### A look at surface energy, ionisation energy, band gap and mean nearest-neighbour distance in films with (11-20) faces that contain sulfur

For 8 films with (11-20) faces that contain sulfur, we calculated the surface energy, ionisation energy, band gap and mean nearest-neighbour distance. The calculations used PBE and were carried out in VASP.

```
crystal,crystal structure,film,surface energy (J/m²),ionisation energy (eV),band gap (eV),mean nearest-neighbour distance (Å)
Cd5Se4S(11-20),R3m,6.5 Å,0.3,5.70,1.505,2.599
ZnCdHgS3(11-20),P3m1,8.2 Å,0.2,5.90,1.422,2.411
Zn2Cd2HgS5(11-20),R3m,6.1 Å,0.3,5.89,1.637,2.408
Zn4CdTe2S3(11-20),R3m,8.3 Å,0.2,5.53,1.693,2.391
Zn4CdSeS4(11-20),R3m,5.9 Å,0.3,6.01,2.198,2.340
Zn3Se2S(11-20),P3m1,4.0 Å,0.2,5.93,2.540,2.338
LiNbS3(11-20),R3c,6.3 Å,0.2,6.11,1.155,2.327
Be2Cd2TeS3(11-20),P3m1,3.9 Å,-0.1,6.03,2.714,2.231
```

There is a clear tendency here. The mean nearest-neighbour distance is usually smaller when the ionisation energy is higher. ZnCdHgS3(11-20) and Zn4CdTe2S3(11-20) go against this tendency. ZnCdHgS3(11-20) has the higher ionisation energy, 5.90 eV against 5.53 eV. Yet its mean nearest-neighbour distance is larger, 2.411 Å against 2.391 Å. The mean nearest-neighbour distance spans a range from 2.231 Å for Be2Cd2TeS3(11-20) to 2.599 Å for Cd5Se4S(11-20).